Maximum zone-centre phonon frequency without LO shift and formation energy of crystals that contain bismuth

Below are 8 crystals that contain bismuth. For each one, the table shows the maximum zone-centre phonon frequency without LO shift and formation energy that come out of our PBEsol calculations in CP2K.

```
crystal	max. phonon at Γ, no LO shift (cm⁻¹)	formation energy (eV/atom)
NbBiO2 (R-3m)	508.51	-1.53
Sr4Bi2O (I4/mmm)	290.30	-1.49
GaInBi2O6 (P-6m2)	663.09	-1.32
LiBiS3 (R-3c)	432.02	-0.22
Bi2SbTe3 (P-3m1)	109.67	-0.06
GeBiSbTe4 (I-4m2)	110.35	-0.01
AlIn3Bi4 (P-43m)	251.21	0.07
Ag3Bi2 (P-3m1)	148.34	0.12
```

- Of all these crystals, Bi2SbTe3 shows the lowest maximum zone-centre phonon frequency without LO shift at 109.67 cm⁻¹, while GaInBi2O6 reaches 663.09 cm⁻¹, the highest maximum zone-centre phonon frequency without LO shift here.
- If we compare any two crystals, the one with the higher maximum zone-centre phonon frequency without LO shift most often has the lower formation energy.
- Compare AlIn3Bi4 with Bi2SbTe3. With 251.21 cm⁻¹ against 109.67 cm⁻¹, AlIn3Bi4 has the higher maximum zone-centre phonon frequency without LO shift, yet its formation energy of 0.07 eV/atom comes out higher than the −0.06 eV/atom we find for Bi2SbTe3.
- If we split the table, the 3 crystals that contain oxygen average 487.30 cm⁻¹ in maximum zone-centre phonon frequency without LO shift, while the rest average 210.32 cm⁻¹.